Here we collect the effective hole mass and band gap of 6 crystals that contain selenium. The values come from calculations with LDA, run in FLEUR. Before these calculations, the structures were relaxed with a different method, r2SCAN+D3(BJ). The mean atomic mass is set by the formula of each crystal. The calculations do not affect it.

```
crystal            hole mass (mₑ)  mean atomic mass (u)  band gap (eV)
MoSe2 (P6_3/mmc)              0.9                 84.63          0.797
WMoSe2S2 (P-6m2)              0.8                 83.64          0.505
Sn3Se2S4 (P-1)                0.9                 71.37          0.909
MoSeS (C2/m)                  0.9                 68.99          0.798
La2SeCl2F2 (R-3m)             0.9                 66.53          2.477
SiSeS (P3m1)                  0.5                 46.37          0.575
```

The band gap ranges from 0.505 eV for WMoSe2S2 to 2.477 eV for La2SeCl2F2. The band gap and the effective hole mass tend to rise together. A larger band gap usually goes with a larger effective hole mass. SiSeS and WMoSe2S2 go against this trend. SiSeS has the larger band gap of the two, 0.575 eV against 0.505 eV. Yet its effective hole mass is smaller: 0.5 mₑ against 0.8 mₑ.